# On the band gaps of crystals of space group P-4m2 that contain selenium

In this table you will find 6 crystals of space group P-4m2 that contain selenium. I computed their band gaps with LDA, running FLEUR. I should add that the structures themselves were relaxed earlier with r2SCAN, not with the method used for these values. I have included the mean atomic mass, but it was not calculated in the same sense as the other columns. It comes from the formula alone.

| crystal | mean atomic mass (u) | band gap (eV) |
|---|---|---|
| Mg2TeSe | 63.80 | 1.789 |
| Be2TeSe | 56.15 | 1.763 |
| Zn2SeS | 60.45 | 1.369 |
| CsKMgSe2 | 70.85 | 1.259 |
| Cd2TeSe | 107.85 | 0.197 |
| InCuSe2 | 84.08 | 0.000 |

I find the largest band gap for Mg2TeSe, at 1.789 eV, and the smallest for InCuSe2, at 0.000 eV. On the whole, crystals with a higher mean atomic mass have a smaller band gap, though the rule is not strict. Compare Mg2TeSe and Be2TeSe. The mean atomic mass is 63.80 u for Mg2TeSe and 56.15 u for Be2TeSe, the band gap 1.789 eV and 1.763 eV. Here the crystal with the higher mean atomic mass has the larger band gap, contrary to the trend.